**Computed volume per atom, effective electron mass and effective hole mass for a set of crystals of space group P-3m1 that contain tellurium**

This table gives calculated volume per atom, effective electron mass and effective hole mass for 12 crystals of space group P-3m1 that contain tellurium. The method is rev-vdW-DF2, and the program is VASP 6.6.1.

| crystal | volume per atom (Å³) | electron mass (mₑ) | hole mass (mₑ) |
|---|---|---|---|
| SnBi4Te7 | 34.3 | 0.108 | 0.08 |
| GeBi4Te7 | 33.3 | 0.112 | 0.08 |
| Ge2Bi2Te5 | 31.2 | 0.128 | 0.09 |
| Y2Ge2Te5 | 30.9 | 0.184 | 0.57 |
| Sc4PbTe7 | 30.4 | 0.747 | 0.43 |
| Mg2In2Te2Se3 | 28.6 | 0.267 | 0.26 |
| Ge2As2Te5 | 27.6 | 0.078 | 0.07 |
| Mg2In2Te2S3 | 26.3 | 0.299 | 0.25 |
| Mg2Ga2Te2S3 | 24.1 | 0.286 | 0.25 |
| Mg2Al2Te2S3 | 24.1 | 0.338 | 0.34 |
| MoTeSe | 22.9 | 0.579 | 1.27 |
| W2TeSe3 | 21.8 | 0.592 | 1.06 |

As a rule, though not without exceptions, a larger effective electron mass goes with a smaller volume per atom in this table. Sc4PbTe7 and Mg2Ga2Te2S3 go against the tendency. With 0.747 mₑ against 0.286 mₑ, the effective electron mass of Sc4PbTe7 is larger, while its volume per atom, 30.4 Å³, is larger than that of Mg2Ga2Te2S3, 24.1 Å³. Among the 3 crystals that contain bismuth, the mean volume per atom is 32.9 Å³. The other crystals give a mean of 26.3 Å³. SnBi4Te7 has the largest volume per atom in the table, 34.3 Å³, and W2TeSe3 has the smallest, at 21.8 Å³.